The table lists Debye temperature and Young's modulus for 11 crystals that contain lithium, all calculated with PET-OMAD-S in UPET.

| crystal | structure | elastic Debye temperature (K) | Young's modulus (GPa) |
|---|---|---|---|
| BaLi | CsCl type | 140.27 | 15.53 |
| Li2GaInTe4 | I-4 | 166.71 | 30.80 |
| Li2HgSiSe4 | Ama2 | 183.88 | 32.65 |
| LiAlPI | R3m | 187.69 | 22.61 |
| LiLaGeP2 | Pmmm | 245.10 | 51.10 |
| NaLiS | half-Heusler | 320.42 | 32.02 |
| LiAl2Pt | Heusler | 354.11 | 131.98 |
| Li4H3I | Pm-3m | 365.61 | 40.68 |
| Li2ZnGe | F-43m | 368.08 | 80.55 |
| NaLiH4N2 | Fdd2 | 515.55 | 36.66 |
| Li3HF2 | C2/c | 838.12 | 124.07 |

Li3HF2 has the highest Debye temperature, at 838.12 K. BaLi has the lowest, at 140.27 K. In crystals whose Debye temperature is higher, the Young's modulus is mostly higher. Against the trend, NaLiH4N2 has a Young's modulus of 36.66 GPa, lower than the 131.98 GPa of LiAl2Pt, even though its Debye temperature of 515.55 K is higher than the 354.11 K of LiAl2Pt.

These calculations do not show whether all of these crystals can be made. Some exist only on paper.